r2SCAN calculations in the unnamed code gave the density of states near the Fermi level, bulk modulus, volume per atom and Fermi velocity listed here for 10 crystals of space group P4/mmm.

| crystal | DOS within 0.2 eV of the Fermi level (states/eV per atom) | bulk modulus (GPa) | volume per atom (Å³) | mean Fermi velocity (×10⁵ m/s) |
|---|---|---|---|---|
| NbW3 | 0.355 | 281.6 | 16.33 | 8.1 |
| TaWC2 | 0.385 | 359.9 | 10.73 | 8.7 |
| HfTiAsC | 0.396 | 162.0 | 15.36 | 5.7 |
| TaAlIr2 | 0.396 | 274.0 | 14.61 | 7.4 |
| NbAl2Ir | 0.523 | 192.4 | 15.21 | 5.1 |
| AgPt | 0.536 | 172.7 | 16.19 | 6.5 |
| Cu2AgRh | 0.585 | 169.2 | 13.41 | 4.8 |
| V2SiC | 0.710 | 197.8 | 11.65 | 3.9 |
| VCu3 | 0.718 | 173.1 | 11.86 | 3.8 |
| CoRuMo2 | 0.890 | 284.5 | 13.65 | 4.8 |

The Fermi velocity mostly falls as the density of states near the Fermi level rises: a higher density of states near the Fermi level tends to come with a lower Fermi velocity. CoRuMo2 goes against this: its density of states near the Fermi level is higher than that of V2SiC (0.890 states/eV per atom against 0.710 states/eV per atom), yet its Fermi velocity is higher (4.8 ×10⁵ m/s against 3.9 ×10⁵ m/s). The highest density of states near the Fermi level belongs to CoRuMo2 (0.890 states/eV per atom), the lowest to NbW3 (0.355 states/eV per atom).